## Computed volume per atom and density in crystals that contain indium

The table below lists the volume per atom and density of 15 crystals that contain indium, which I calculated with PET-OMat-S+D3(BJ) in UPET 0.3.1. Unlike the other values, the mean atomic mass follows from the chemical formula and not from the calculations.

| crystal | structure | volume per atom (Å³) | density (g/cm³) | mean atomic mass (u) |
|---|---|---|---|---|
| InAgO2 | R-3m | 14.99 | 7.05 | 63.67 |
| YAl2InN4 | P2/m | 10.81 | 6.02 | 39.21 |
| GaIn5P6 | P-4m2 | 24.61 | 4.66 | 69.14 |
| Sc2Al2GaInN6 | Cm | 12.64 | 4.52 | 34.37 |
| In2SeS | Pm | 27.95 | 5.06 | 85.17 |
| Ga4In2Se3S3 | Cm | 24.55 | 4.74 | 70.14 |
| AlIn3As4 | Pm | 26.98 | 5.16 | 83.89 |
| In2S3 | R-3c | 22.18 | 4.88 | 65.16 |
| Al3InSb4 | Amm2 | 30.50 | 4.65 | 85.35 |
| InAgO2 | P6_3/mmc | 14.99 | 7.05 | 63.67 |
| Ga5InN6 | P3m1 | 12.18 | 6.22 | 45.62 |
| Ga2In2SbP3 | Amm2 | 24.89 | 4.87 | 72.97 |
| AlIn3N4 | Cm | 14.27 | 6.22 | 53.43 |
| AlGaIn2Sb4 | Fmm2 | 31.84 | 5.30 | 101.67 |
| InAgSe2 | I-42d | 27.78 | 5.69 | 95.16 |

If I compare two crystals from the table, the one with the larger volume per atom more often than not has the higher mean atomic mass. I would point to GaIn5P6 and Ga4In2Se3S3 as a case that goes against this. Although GaIn5P6 has the larger volume per atom (24.61 Å³, compared with 24.55 Å³), its mean atomic mass (69.14 u) is lower than that of Ga4In2Se3S3 (70.14 u). The 4 crystals that contain nitrogen have a mean volume per atom of 12.47 Å³, the others one of 24.66 Å³. At one end of the range in volume per atom stands AlGaIn2Sb4 with 31.84 Å³, at the other YAl2InN4 with 10.81 Å³.